Calculated formation energy and volume per atom for crystals that contain tungsten

For 8 crystals that contain tungsten we calculated the formation energy and volume per atom with r2SCAN, using the unnamed code, and the results are collected in the following table. The mean atomic mass simply follows from each formula and does not come from the calculations.

```
crystal,formation energy (eV/atom),volume per atom (Å³),mean atomic mass (u)
YbTiWO6 (P4mm),-2.9521,12.69,55.64
GaCuW2O8 (P2),-2.0159,10.69,52.41
VIr4W3 (Imm2),-0.2544,14.75,171.42
Nb4WMo5 (P4/mmm),-0.1177,16.50,103.52
TiCuRuW (P4mm),-0.1087,14.32,99.08
WB2 (P6/mmm),-0.0495,8.75,68.49
TaW5CN5 (P3m1),-0.0161,10.72,98.52
W2Mo3 (I4/mmm),-0.0054,15.74,131.11
```

Nb4WMo5 has the largest volume per atom here, 16.50 Å³, while WB2 has the smallest volume per atom, 8.75 Å³. Crystals with a larger volume per atom mostly have a higher mean atomic mass as well. The tendency does not hold everywhere. Compare Nb4WMo5 and VIr4W3: the volume per atom is 16.50 Å³ for Nb4WMo5 and 14.75 Å³ for VIr4W3, while the mean atomic mass is 103.52 u for Nb4WMo5 and 171.42 u for VIr4W3, so the mean atomic mass of Nb4WMo5 is lower.